The table below covers 9 point defects in crystals that contain tellurium. Its columns give the distance to the site's neighbours, change in volume per atom and maximum gap near the Fermi level. None of these values was measured. They come from r2SCAN+rVV10 calculations in the unnamed plane-wave code.

| crystal | crystal structure | defect | mean distance to neighbours (Å) | change in volume (%) | max. gap near the Fermi level (eV) |
|---|---|---|---|---|---|
| SnSb2Te4 | R-3m | Se-doped, cell of 28 atoms | 2.82 | -1.013 | 0.41 |
| PbTe | rock salt | V-doped, cell of 32 atoms | 3.00 | -1.769 | 0.68 |
| Sb2Te3 | R-3m | Mg-doped, cell of 35 atoms | 2.99 | -1.153 | 0.54 |
| GeSb2Te4 | R3m | Mg-doped, cell of 28 atoms | 2.85 | 0.002 | 0.30 |
| GeBi2Te4 | R-3m | P-doped, cell of 28 atoms | 2.72 | -2.982 | 0.74 |
| W4Te3Se5 | Pm | V-doped, cell of 24 atoms | 2.55 | -0.697 | 0.75 |
| ZnTe | P6_422 | Ga-doped, cell of 24 atoms | 2.79 | 1.283 | 0.46 |
| GeAs2Te4 | R-3m | 12.5% Bi | 3.08 | 2.511 | 0.31 |
| CdTe | wurtzite | 12.5% Ge | 2.63 | -2.765 | 0.81 |

In most cases a larger change in volume per atom goes with a smaller maximum gap near the Fermi level. V-doped W4Te3Se5 and V-doped PbTe break the pattern. V-doped W4Te3Se5 has the larger change in volume per atom, at -0.697 % against -1.769 %. Its maximum gap near the Fermi level, 0.75 eV, is larger than the 0.68 eV of V-doped PbTe. The change in volume per atom spans a range from -2.982 % for P-doped GeBi2Te4 to 2.511 % for GeAs2Te4 with 12.5% Bi.